Here we have 6 point defects in crystals that contain ruthenium, and for each one the maximum shift of a host atom and defect formation energy were calculated with PET-OMat-S, using UPET 0.3.1.

| crystal | crystal structure | defect | max. shift of a host atom (Å) | defect formation energy (eV) |
|---|---|---|---|---|
| EuRu4P12 | Im-3 | Eu interstitial, cell of 35 atoms | 1.2 | 3.563 |
| NiRuSi | Pm | Ni vacancy (site 3 of 4), cell of 23 atoms | 0.2 | 1.312 |
| GdPdRuSi2 | I-4m2 | Si vacancy, cell of 24 atoms | 0.1 | 3.013 |
| NiRuSi2 | Pmn2_1 | Ru-on-Ni antisite, cell of 32 atoms | 0.1 | 0.078 |
| PtRu2 | Immm | Pt-on-Ru antisite, cell of 27 atoms | 0.0 | −0.098 |
| Al4CoNiRu2 | R-3m | Co-on-Ru antisite, cell of 32 atoms | 0.0 | 0.300 |

There is a tendency here: where the maximum shift of a host atom is larger, the defect formation energy is usually higher too. The tendency does not hold for every pair. The Ni vacancy in NiRuSi has the larger maximum shift of a host atom (0.2 Å against 0.1 Å for the Si vacancy in GdPdRuSi2), yet its defect formation energy of 1.312 eV is lower than that of the Si vacancy in GdPdRuSi2, at 3.013 eV.

We treat the defects as neutral, and the energies refer to exchanging atoms with the pure elements.